Band gap and surface energy of films that contain phosphorus

Below are band gap and surface energy for 12 films that contain phosphorus. These are calculated values, obtained with r2SCAN in VASP 6.6.1.

| crystal | crystal structure | film | band gap (eV) | surface energy (J/m²) |
|---|---|---|---|---|
| Hf4BiAsP2(11-20) | P-6m2 | 7.5 Å | 0.0 | 1.6 |
| MgCu4P2(001) | P4_2/mnm | 7.4 Å | 0.0 | 0.9 |
| AlIn2SbP2(11-20) | P-3m1 | 3.8 Å | 0.2 | 0.4 |
| In3SbAsP(010) | Imm2 | 6.6 Å | 0.4 | 0.6 |
| Al5SbAs3P(010) | Cm | 6.1 Å | 0.5 | 0.9 |
| B3AsP2(11-20) | P3m1 | 9.8 Å | 0.7 | 1.8 |
| AlIn2P2N(11-20) | P3m1 | 7.7 Å | 1.2 | 0.7 |
| MgGeP2(110) | I-42d | 8.2 Å | 1.3 | 0.8 |
| B5Sb2AsP2(11-20) | R3m | 3.4 Å | 1.6 | 0.9 |
| Al4GaP5(100) | Imm2 | 7.8 Å | 1.8 | 1.0 |
| Al2AsP(110) | Pmn2_1 | 13.6 Å | 1.9 | 0.8 |
| Al2SbP(11-20) | R3m | 4.1 Å | 2.2 | 0.6 |

B3AsP2(11-20) has the highest surface energy in the table, at 1.8 J/m². AlIn2SbP2(11-20) has the lowest, at 0.4 J/m². The surface energy does not follow the band gap in any clear way in these data. The mean surface energy is 0.6 J/m² for crystals that contain indium, of which there are 3. For the rest it is 1.0 J/m².